The table below gives the Fermi velocity and elastic constant C44 for 15 crystals of space group P4/mmm. All values were obtained from r2SCAN calculations carried out in the unnamed plane-wave code.

```
crystal	mean Fermi velocity (×10⁵ m/s)	C44 (GPa)
Nb3W	5.64	23.0
Li2MgBi	8.89	24.2
AgPt	6.52	52.6
Ti2RuMo	4.98	72.1
Hf2AlCu	3.91	72.8
Sc2GaCo	4.41	79.3
TiCu	3.77	84.9
AgMo3	3.56	97.3
Cu2AgRh	4.77	99.7
Cu2AgIr	5.35	102.7
TiAgIr2	3.13	144.3
TaCrC2	5.98	161.1
PtWMo2	6.26	187.8
TaCo2Rh	3.56	193.4
HfTaC2	8.51	201.2
```

No systematic correlation between the elastic constant C44 and the Fermi velocity is apparent in these data.